## Band gap, ionisation energy and electron affinity, calculated for films with (010) faces

For 13 films with (010) faces, band gap, ionisation energy and electron affinity were calculated with HSE06@PBE in GPAW, and the table gives the results. Structures come from an earlier relaxation with PBEsol.

```
crystal           crystal structure                     film  band gap (eV)  ionisation energy (eV)  electron affinity (eV)
Ge3Sn2Te3S2(010)                 Cm                    6.2 Å            0.6                    4.57                    3.98
Ga2AsN(010)                      Cm                   16.0 Å            1.8                    5.57                    3.78
Al3InAs4(010)                    Cm                    8.2 Å            1.8                    5.65                    3.86
GaAlAs2(010)                     Cm                   10.0 Å            2.0                    5.66                    3.69
Y2AlGaN4(010)                    Cm                    5.2 Å            2.2                    4.43                    2.25
BaSnS2(010)                       –  12 Å, Ba at the surface            2.4                    4.11                    1.68
MgZnCdO3(010)                    Cm                    5.0 Å            3.1                    6.91                    3.83
SrCa3O4(010)                   C2/m                    6.9 Å            3.5                    4.76                    1.23
Mg3Se2S(010)                 Cmc2_1                    7.2 Å            3.8                    6.98                    3.14
GeTe2O6(010)                 P2_1/c                   13.7 Å            4.0                    7.85                    3.85
NaHO(010)                    P2_1/m                    8.4 Å            4.3                    5.65                    1.34
AlHO2(010)                     Pnma                    4.3 Å            5.8                    9.88                    4.13
CaF2(010)                      Pnma                    3.6 Å            9.7                   11.02                    1.31
```

Broadly, ionisation energy rises with band gap. SrCa3O4(010) and GaAlAs2(010) go against this tendency. The band gap of SrCa3O4(010) is 3.5 eV and that of GaAlAs2(010) is 2.0 eV, but the ionisation energy of SrCa3O4(010), 4.76 eV, is lower than that of GaAlAs2(010), 5.66 eV. The band gap averages 1.9 eV among the 3 crystals that contain arsenic and 3.9 eV among the rest.